**Table of distance to the site's neighbours and maximum gap near the Fermi level for point defects in crystals that contain selenium**

Here you find 10 point defects in crystals that contain selenium with their distance to the site's neighbours and maximum gap near the Fermi level, each calculated with rev-vdW-DF2 in CP2K.

```
crystal     crystal structure                                           defect  mean distance to neighbours (Å)  max. gap near the Fermi level (eV)
Ge3SnSe3S                  Pm                                         8.33% Sb                             2.79                                0.52
In2TeSe                   R3m                       Bi-doped, cell of 28 atoms                             2.93                                0.26
InSe                      R3m                                         7.14% Pd                             2.69                                0.74
SnSe2                       –                Zr-doped, sheet, cell of 36 atoms                             2.74                                0.49
HfSeS                      Cm                                          11.1% N                             2.04                                0.76
SnPbTeSe                  R3m                                         14.3% Cl                             3.24                                0.39
Mo4Se7S                   R3m                        I-doped, cell of 24 atoms                             2.84                                0.56
Ga2CdSe4                  I-4  10% Si, −0.5% biaxial strain in the (001) plane                             2.34                                1.19
ZrSnSe4                 P-3m1                                         11.1% In                             2.81                                0.26
Mo4TeSe3S4                 Pm                                         12.5% Nb                             2.49                                0.50
```

You can see a tendency for the maximum gap near the Fermi level to be smaller where the distance to the site's neighbours is larger. The tendency breaks for I-doped Mo4Se7S and Zr-doped SnSe2. With 2.84 Å against 2.74 Å, the distance to the site's neighbours of I-doped Mo4Se7S is larger, yet its maximum gap near the Fermi level (0.56 eV) is larger than that of Zr-doped SnSe2 (0.49 eV). Averaged over the 3 crystals that contain tellurium, the maximum gap near the Fermi level comes to 0.38 eV. The other crystals give a mean of 0.65 eV.